The mean nearest-neighbour distance and density of crystals of space group P-6m2

The following table contains the mean nearest-neighbour distance and density of 15 crystals of space group P-6m2. These values were obtained by calculation with LDA, run in CP2K. No calculation was needed for the mean atomic mass, which was derived from the formula of each crystal.

```
crystal    mean atomic mass (u)  mean nearest-neighbour distance (Å)  density (g/cm³)
KIn9CoNi                   99.2                                 2.75             7.35
Al5CuAg4                   63.0                                 2.68             6.85
GaInTe2                   109.9                                 2.66             5.73
Zn2IBr3                    82.9                                 2.54             4.76
SiGe3                      61.5                                 2.38             4.82
SiGe                       50.4                                 2.36             4.06
CdSiS2                     51.2                                 2.34             4.08
Ni7Si4                     47.6                                 2.27             7.30
AlIn5N6                    57.1                                 2.04             6.32
Sc2CdSnO6                  41.7                                 2.02             5.45
Sc2InCuO4                  41.5                                 2.00             5.30
AlB2P3                     23.6                                 2.00             2.56
ZnIn2GeO6                  46.4                                 1.95             6.59
AlPN2                      21.5                                 1.80             3.00
B3PN2                      15.2                                 1.60             2.27
```

The largest mean nearest-neighbour distance in the table was that of KIn9CoNi (2.75 Å), and the smallest was that of B3PN2 (1.60 Å). Crystals with a higher mean atomic mass tended to have a larger mean nearest-neighbour distance as well. One exception was AlIn5N6, whose mean atomic mass of 57.1 u was higher than the 50.4 u of SiGe, while its mean nearest-neighbour distance, 2.04 Å, was smaller than that of SiGe, 2.36 Å.

As is usual for LDA, the volumes were expected to be slightly too small and the densities therefore slightly too high.